The table lists lattice parameter a, effective electron mass and band gap for 6 crystals of space group Fm-3m that contain fluorine, calculated with vdW-DF-cx in SIESTA.

| crystal | a (Å) | electron mass (mₑ) | band gap (eV) |
|---|---|---|---|
| CaSiF6 | 7.933 | 0.570 | 7.417 |
| K2NaRhF6 | 8.392 | 1.925 | 1.948 |
| NaTl2RhF6 | 8.495 | 0.969 | 1.729 |
| Rb2NaRhF6 | 8.497 | 1.945 | 1.913 |
| Rb2NaYF6 | 8.934 | 0.512 | 6.764 |
| Cs2NaYF6 | 9.090 | 0.454 | 7.188 |

Of all crystals here, CaSiF6 has the largest band gap and NaTl2RhF6 the smallest. A smaller effective electron mass is mostly found in crystals whose band gap is larger. An exception: CaSiF6 has a larger band gap than Rb2NaYF6 (7.417 eV against 6.764 eV), while its effective electron mass is larger (0.570 mₑ against 0.512 mₑ). 3 crystals here contain rhodium. Their band gap averages 1.863 eV, against 7.123 eV for the others.